Calculated density, band gap and lattice parameter c for crystals of space group Cc

The table below lists density, band gap and lattice parameter c for 10 crystals of space group Cc. These are calculated values, obtained with PBE+D3(BJ) using CP2K 2026.2. The mean atomic mass column comes from the chemical formula alone, not from the calculations.

| crystal | density (g/cm³) | band gap (eV) | c (Å) | mean atomic mass (u) |
|---|---|---|---|---|
| SrSeS | 4.081 | 0.799 | 8.581 | 66.2 |
| Cd2SeS | 5.115 | 0.793 | 8.150 | 84.0 |
| Cd3Se2S | 5.289 | 0.701 | 7.397 | 87.9 |
| In2S3 | 4.295 | 1.447 | 7.388 | 65.2 |
| Ga2S3 | 3.665 | 1.684 | 7.031 | 47.1 |
| In5AsP3N | 5.221 | 0.000 | 7.029 | 75.6 |
| Al2S3 | 2.407 | 2.829 | 6.955 | 30.0 |
| Cu2GeSe3 | 5.568 | 0.000 | 6.859 | 72.8 |
| Ga2Se3 | 5.066 | 0.995 | 6.678 | 75.3 |
| AlAgSeS | 4.556 | 1.575 | 6.654 | 61.5 |

Cu2GeSe3 has the highest density, at 5.568 g/cm³, while Al2S3 has the lowest, at 2.407 g/cm³. In most cases, a crystal whose band gap is larger has a density that is lower. AlAgSeS and SrSeS are a case where the trend breaks. Although AlAgSeS has the larger band gap, at 1.575 eV versus 0.799 eV, its density is higher, at 4.556 g/cm³ versus 4.081 g/cm³. The mean density is 4.201 g/cm³ for the 7 crystals that contain sulfur and 5.285 g/cm³ for all the others. The density increases step by step along Al2S3 2.407 g/cm³, Ga2S3 3.665 g/cm³, In2S3 4.295 g/cm³, where one element goes down the group.